Computed minimum optical phonon frequency, shear modulus and Debye temperature of crystals of space group Amm2

The table summarizes the minimum optical phonon frequency, shear modulus and Debye temperature computed for 14 crystals of space group Amm2, using the SevenNet-0 method as implemented in SevenNet 0.13.0.

| crystal | min. optical phonon at Γ (cm⁻¹) | shear modulus (GPa) | elastic Debye temperature (K) |
|---|---|---|---|
| CaHf2PbO6 | 44 | 63.01 | 379 |
| LiNi3Cu3Sn | 74 | 37.50 | 310 |
| MnFe2Ni3B6 | 104 | 61.14 | 495 |
| Hf5TaN6 | 75 | 110.93 | 418 |
| Li2TaNbO6 | 77 | 19.41 | 290 |
| Hf3NbO8 | 57 | 44.90 | 329 |
| K2TiTeO6 | 129 | 78.97 | 588 |
| Ta2WN3 | 83 | 129.75 | 443 |
| MgZr4ZnO10 | 66 | 49.25 | 456 |
| Nb3Mo2C2N3 | 73 | 128.35 | 595 |
| Ba2NbFeO6 | 88 | 63.25 | 441 |
| Nb3Mo2CN4 | 82 | 128.04 | 593 |
| KTiSn2O6 | 34 | 14.12 | 248 |
| YZrPt2 | 43 | 21.59 | 169 |

Crystals with a higher Debye temperature tend to show a higher shear modulus as well. One counterexample is found in MnFe2Ni3B6, whose Debye temperature is higher than that of Hf5TaN6 (495 K against 418 K) while its shear modulus is lower (61.14 GPa against 110.93 GPa). Similar Debye temperatures are obtained for K2TiTeO6 and Nb3Mo2CN4 (588 K against 593 K), whereas their shear moduli are clearly distinct (78.97 GPa against 128.04 GPa). The mean Debye temperature is 512 K for the 4 members that contain nitrogen and 370 K for the remainder of the set.